For 12 crystals of space group P3m1, we calculated the formation energy, Poisson's ratio, bulk modulus and Young's modulus with PBEsol in VASP, and the results are collected in the table below.

| crystal | formation energy (eV/atom) | Poisson's ratio | bulk modulus (GPa) | Young's modulus (GPa) |
|---|---|---|---|---|
| Cd2Hg2SeS3 | -0.3791 | 0.3755 | 58 | 43 |
| Ge2SnTe3 | -0.1501 | 0.2059 | 42 | 74 |
| GaIn5P6 | -0.2166 | 0.2883 | 68 | 87 |
| AlGaIn2As4 | -0.2501 | 0.2858 | 61 | 79 |
| BeCd3TeSe3 | -0.4962 | 0.3478 | 53 | 49 |
| Zn5CdTe5S | -0.4044 | 0.3157 | 51 | 56 |
| Cd6SeS5 | -0.6049 | 0.3688 | 60 | 47 |
| InBSbN | 0.1146 | 0.2962 | 96 | 117 |
| Al2GaInSb4 | -0.0777 | 0.2813 | 49 | 65 |
| InB2SbP2 | 0.2369 | 0.2813 | 90 | 119 |
| In3SbP2 | -0.1052 | 0.2999 | 56 | 67 |
| Mg3Cd3Se5S | -0.9007 | 0.3675 | 51 | 41 |

Among the crystals listed, the highest Young's modulus is found for InB2SbP2, at 119 GPa, while Mg3Cd3Se5S has the lowest, at 41 GPa. A higher formation energy is, for most entries, accompanied by a higher Young's modulus. Exceptions do occur. Al2GaInSb4 has a higher formation energy than GaIn5P6 (-0.0777 eV/atom against -0.2166 eV/atom), yet its Young's modulus is lower (65 GPa against 87 GPa). Likewise, Cd2Hg2SeS3 shows a higher formation energy than BeCd3TeSe3 (-0.3791 eV/atom and -0.4962 eV/atom, respectively) but a Young's modulus that is lower (43 GPa against 49 GPa). Of the crystals in the table, 5 contain cadmium. Their mean Young's modulus is 47 GPa, whereas that of the others is 87 GPa.